Below are the minimum optical phonon frequency and density of 17 crystals of two elements. All values were calculated with MEAM using LAMMPS.

| crystal | structure | min. optical phonon at Γ (cm⁻¹) | density (g/cm³) |
|---|---|---|---|
| TiAl | WC type | 232.1 | 3.707 |
| CoNi3 | Cu3Au type | 223.3 | 8.879 |
| Ni3Pd | P2_1/m | 139.2 | 9.733 |
| Fe3Ni5 | Pmm2 | 138.3 | 8.416 |
| MnCo3 | Pmmm | 131.7 | 8.587 |
| Al7Ni | I4/mmm | 130.0 | 3.391 |
| Co3Pd2 | I4/mmm | 114.3 | 10.314 |
| Co4Pd | I4/mmm | 113.9 | 9.590 |
| Cu3Pt | Cu3Au type | 108.0 | 12.591 |
| Ni2Pd | CdI2 type | 105.8 | 9.926 |
| CoCu2 | C2/m | 104.8 | 8.796 |
| FePd3 | Pmmm | 101.9 | 10.924 |
| LiMg | WC type | 100.8 | 1.235 |
| SiC | R3m | 82.2 | 3.216 |
| Ni5Pd3 | P2/m | 77.8 | 10.067 |
| Fe7Co | Cmmm | 40.5 | 8.013 |
| MnCo3 | P2/m | -40.6 | 8.599 |

At the top end of the minimum optical phonon frequency column is TiAl (232.1 cm⁻¹), and at the bottom end is MnCo3 (P2/m) (-40.6 cm⁻¹). We see no clear relation between the density and the minimum optical phonon frequency in this table. Where the table gives a negative frequency, the frequency is really imaginary, so that structure is not stable in the form shown.